# Calculated lattice parameter a and density for crystals with the cubic perovskite structure

We now look at 8 crystals with the cubic perovskite structure. Their lattice parameter a and density, as given below, come from r2SCAN+D3(BJ)-ATM calculations carried out in the unnamed plane-wave code. The mean atomic mass is not a calculated result. It follows directly from the chemical formula.

```
crystal   a (Å)  mean atomic mass (u)  density (g/cm³)
CsTaO3   4.1034                 72.37             8.70
RbTaO3   4.0262                 62.88             8.00
BaZrO3   4.1967                 55.31             6.21
KTaO3    3.9837                 53.61             7.04
CsMgF3   4.1813                 42.84             4.87
KNbO3    3.9891                 36.00             4.71
KMgF3    3.9681                 24.08             3.20
NaMgF3   3.8757                 20.86             2.97
```

BaZrO3 has the largest lattice parameter a of the table, 4.1967 Å. At the other end is NaMgF3, with 3.8757 Å. Crystals with a larger lattice parameter a mostly have a higher mean atomic mass as well, although this is a tendency rather than a strict rule.

Compare BaZrO3 with CsTaO3. Although the lattice parameter a of BaZrO3 (4.1967 Å) is larger than that of CsTaO3 (4.1034 Å), the mean atomic mass of BaZrO3 (55.31 u) is lower than that of CsTaO3 (72.37 u). CsMgF3 and RbTaO3 form a further exception. The lattice parameter a of CsMgF3 is larger (4.1813 Å against 4.0262 Å for RbTaO3), while the mean atomic mass of CsMgF3 is lower, with 42.84 u against 62.88 u. Consider KTaO3 3.9837 Å, RbTaO3 4.0262 Å, CsTaO3 4.1034 Å. Here a single element is replaced by the one below it in the same group, and each time the lattice parameter a increases.